This page collects 15 crystals of space group P3m1 that contain selenium together with their band gap, density and lattice parameter a, which we calculated with LDA using GPAW 26.7.0. Note on the columns: the mean atomic mass follows from the formula alone and does not depend on the calculations. Band gaps calculated with LDA are usually smaller than measured ones. These results say nothing about whether every crystal listed here can be synthesised, and some are known only from calculations.

```
crystal,mean atomic mass (u),band gap (eV),density (g/cm³),a (Å)
Zn3SeS2,56.54,1.6,4.8,3.7996
TiMoSe2S2,60.98,0.0,5.5,3.2508
CdHgTeSe,129.89,0.0,7.1,4.4030
Hg4SeS3,122.19,0.0,8.0,4.1607
Zn5HgSe6,83.44,0.3,6.2,3.9775
Al4Te2SeS,59.27,0.7,3.8,3.8279
LaYSe3,92.95,1.5,5.8,4.6458
Ge3TeSeS,76.09,0.3,5.8,3.9230
GaInSeS,73.89,0.5,5.1,3.7536
Cd4SeS3,78.10,0.7,5.3,4.1088
CdSn2Se2S,89.97,0.0,6.4,4.0647
Ga3InTeSe3,86.06,0.0,5.5,3.8454
Hg3SeS2,124.14,0.0,8.0,4.1738
Cd3SeS2,80.05,0.6,5.4,4.1209
ZnCdHgSe3,102.55,0.0,6.7,4.1433
```

The largest lattice parameter a in the table belongs to LaYSe3 (4.6458 Å), and the smallest to TiMoSe2S2 (3.2508 Å). As a rule of thumb for this table, a larger lattice parameter a goes along with a higher mean atomic mass, though not in every case. One exception to this is Cd4SeS3, which has a larger lattice parameter a than Ga3InTeSe3 (4.1088 Å against 3.8454 Å), yet its mean atomic mass of 78.10 u is lower than the 86.06 u of Ga3InTeSe3. Likewise, Zn3SeS2 has a larger lattice parameter a than TiMoSe2S2, with 3.7996 Å against 3.2508 Å, and still its mean atomic mass of 56.54 u is lower than the 60.98 u found for TiMoSe2S2. A clean trend appears in the series Zn3SeS2 3.7996 Å, Cd3SeS2 4.1209 Å, Hg3SeS2 4.1738 Å: as one element is exchanged for the next one down its group, the lattice parameter a goes up at each step. Hg3SeS2 and Cd3SeS2 match closely in lattice parameter a (4.1738 Å versus 4.1209 Å) but are well apart in mean atomic mass, where Hg3SeS2 has 124.14 u and Cd3SeS2 has 80.05 u.